This table gives calculated density of states near the Fermi level and Fermi velocity for 10 crystals of space group P6/mmm. The method is PBEsol, and the program is FLEUR.

\begin{tabular}{lrr}
\hline
crystal & DOS within 0.2 eV of the Fermi level (states/eV per atom) & mean Fermi velocity (×10⁵ m/s) \\
\hline
MgB2 & 0.23 & 8.45 \\
NbB2 & 0.33 & 8.35 \\
MoB2 & 0.48 & 6.58 \\
CrB2 & 0.85 & 2.72 \\
CrP2 & 1.00 & 3.79 \\
NbGa2 & 0.51 & 4.56 \\
LaCu2 & 0.61 & 5.37 \\
WB2 & 0.46 & 7.39 \\
LaZn2 & 0.82 & 4.14 \\
LaGa2 & 0.56 & 4.52 \\
\hline
\end{tabular}

The highest Fermi velocity belongs to MgB2 (8.45 ×10⁵ m/s), the lowest Fermi velocity to CrB2 (2.72 ×10⁵ m/s). The Fermi velocity and the density of states near the Fermi level tend to move in opposite directions: a higher Fermi velocity usually comes with a lower density of states near the Fermi level.

Compare CrP2 with CrB2: a higher Fermi velocity for CrP2 (3.79 ×10⁵ m/s against 2.72 ×10⁵ m/s) comes with a higher density of states near the Fermi level (1.00 states/eV per atom against 0.85 states/eV per atom). Changing one element down its group gives the series CrB2 2.72 ×10⁵ m/s, MoB2 6.58 ×10⁵ m/s, WB2 7.39 ×10⁵ m/s, in which the Fermi velocity rises at each step.